# Results for crystals of space group C2/m: volume per atom and density of states near the Fermi level

This table contains 9 crystals of space group C2/m. Their volume per atom and density of states near the Fermi level were not taken from experiment but calculated with r2SCAN in VASP 6.6.1. The column for the mean atomic mass is derived from the chemical formula of each crystal.

| crystal | volume per atom (Å³) | DOS within 0.2 eV of the Fermi level (states/eV per atom) | mean atomic mass (u) |
|---|---|---|---|
| TiAl6Ni | 14.772 | 0.37 | 33.56 |
| Sc2FeRuO6 | 11.927 | 0.26 | 34.28 |
| TiTaC2 | 10.690 | 0.27 | 63.21 |
| TaNb3N4 | 10.797 | 0.36 | 64.46 |
| CoGe | 12.963 | 0.49 | 65.78 |
| Ti2Ta3C5 | 10.781 | 0.29 | 69.86 |
| W2Mo3 | 15.804 | 0.50 | 131.11 |
| Ta2I | 21.466 | 0.81 | 162.93 |
| Bi | 33.858 | 0.51 | 208.98 |

Of all entries, Bi has the largest volume per atom, at 33.858 Å³, and TiTaC2 the smallest, at 10.690 Å³. For most crystals in the table, a higher density of states near the Fermi level is accompanied by a larger volume per atom. Against this tendency, the volume per atom of Ti2Ta3C5 (10.781 Å³) is smaller than that of Sc2FeRuO6 (11.927 Å³), even though the density of states near the Fermi level of Ti2Ta3C5 (0.29 states/eV per atom) is higher than that of Sc2FeRuO6 (0.26 states/eV per atom).